This table gathers longitudinal speed of sound and transverse speed of sound for 17 crystals of space group P-4m2. All of them came from PET-OMat-S calculations run in UPET 0.3.1.

\begin{tabular}{lrr}
\hline
crystal & longitudinal speed of sound (km/s) & transverse speed of sound (km/s) \\
\hline
Hg2TeSe & 2.716 & 1.4 \\
GePb4C3 & 3.455 & 1.9 \\
Zn3HgSe4 & 3.766 & 2.0 \\
MgHgS2 & 3.963 & 1.9 \\
Sc2Au2GeSn & 3.997 & 2.1 \\
Fe3Co2Pt3 & 4.127 & 2.3 \\
CaAlIn & 4.329 & 2.5 \\
Mg3Zn3Se4S2 & 4.696 & 2.4 \\
Co2PCl & 4.704 & 2.3 \\
AlBSb2 & 4.925 & 2.8 \\
MgCuS2 & 5.095 & 1.9 \\
Ti2Pt2SiGe & 5.105 & 2.6 \\
Nb5MnGe2 & 5.547 & 2.9 \\
Co4Ni3Cu & 5.717 & 3.1 \\
FeCo4Ni3 & 5.862 & 3.2 \\
GeSn3O8 & 6.053 & 3.0 \\
TiNb3Co8 & 6.258 & 3.5 \\
\hline
\end{tabular}

Among these crystals, TiNb3Co8 had the highest transverse speed of sound, at 3.5 km/s, and Hg2TeSe the lowest, at 1.4 km/s. Where the transverse speed of sound was higher, the longitudinal speed of sound was usually higher too. The tendency did not hold for Fe3Co2Pt3 and MgCuS2. Although Fe3Co2Pt3 had the higher transverse speed of sound, 2.3 km/s against 1.9 km/s, its longitudinal speed of sound was lower (4.127 km/s against 5.095 km/s).